## Table of maximum atomic spin moments for crystals of space group P6_3/mmc

The maximum atomic spin moments given here for 10 crystals of space group P6_3/mmc are results of r2SCAN calculations carried out with VASP. Prior to these calculations, the structures had been relaxed with PBEsol. The mean atomic mass is not a calculated result but follows from the formula.

<table>
<tr><th>crystal</th><th>max. spin moment of an atom (μB)</th><th>mean atomic mass (u)</th></tr>
<tr><td>Ti4CrN3</td><td>3.0</td><td>35.7</td></tr>
<tr><td>MnInO3</td><td>3.7</td><td>43.6</td></tr>
<tr><td>MnFeSi</td><td>2.7</td><td>46.3</td></tr>
<tr><td>BaMnO3</td><td>2.8</td><td>48.1</td></tr>
<tr><td>CsNiCl3</td><td>1.6</td><td>59.6</td></tr>
<tr><td>MnFeGe</td><td>2.9</td><td>61.1</td></tr>
<tr><td>MnFeSn</td><td>3.5</td><td>76.5</td></tr>
<tr><td>MnSb</td><td>4.0</td><td>88.3</td></tr>
<tr><td>TaMn2</td><td>1.6</td><td>96.9</td></tr>
<tr><td>GdAs</td><td>6.8</td><td>116.1</td></tr>
</table>

The mean atomic mass and the maximum atomic spin moment do not appear to be related in any clear way here. The maximum atomic spin moment rises steadily in the series MnFeSi 2.7 μB, MnFeGe 2.9 μB, MnFeSn 3.5 μB, in which a single element is replaced by the next one down its group.